# Crystals of space group Cm and their calculated band gaps

For 10 crystals of space group Cm, the band gaps were calculated with HSE03 using VASP, and the results are collected in the table below. Structural relaxation had been carried out beforehand with PBE, and the resulting structures were used without further change. The mean atomic mass requires no calculation. It is obtained from the formula of each crystal.

```
crystal,band gap (eV),mean atomic mass (u)
AlGa3Sb4,0.581,90
Ga5InAs6,0.557,76
Al6Sb5P,1.495,67
Ga8SbP7,1.098,56
Al12Sb3As8P,1.817,55
GaInAsP,0.804,73
VMn2PO7,1.563,28
Cd8Te3Se5,1.091,105
Al6SbAs4P,1.810,51
In8SbP7,0.268,79
```

On the whole, the mean atomic mass is lower where the band gap is larger. Cd8Te3Se5 departs from this tendency: its band gap is larger than that of Ga5InAs6 (1.091 eV against 0.557 eV), yet its mean atomic mass is higher (105 u against 76 u).

Although the band gap of Ga8SbP7 (1.098 eV) is close to that of Cd8Te3Se5 (1.091 eV), the two differ markedly in mean atomic mass, with 56 u and 105 u. The mean band gap is 0.543 eV for the 3 crystals that contain indium and 1.351 eV for those that do not. Of the crystals in the table, Al12Sb3As8P has the largest band gap (1.817 eV) and In8SbP7 the smallest (0.268 eV).